## The minimum direct gap and mean nearest-neighbour distance of crystals of space group Fmm2

The table below holds 6 crystals of space group Fmm2. Its columns give the minimum direct gap and mean nearest-neighbour distance. The values come from calculations with LDA in SIESTA 5.4.2.

```
crystal       minimum direct gap (eV)  mean nearest-neighbour distance (Å)
BN                                4.4                               1.4467
AlB2N3                            3.3                               1.5135
InB2N3                            2.8                               1.5576
ScB2N3                            1.9                               1.5435
Li2ZnGeSe2S2                      1.2                               2.3205
TiZnCu2Se2S2                      0.6                               2.2863
```

The largest mean nearest-neighbour distance in the table is that of Li2ZnGeSe2S2. The smallest is that of BN. Crystals with a larger mean nearest-neighbour distance mostly have a smaller minimum direct gap. This is a tendency, not a strict rule. One exception is InB2N3 against ScB2N3. InB2N3 has the larger mean nearest-neighbour distance (1.5576 Å against 1.5435 Å). Yet its minimum direct gap is larger: 2.8 eV against 1.9 eV.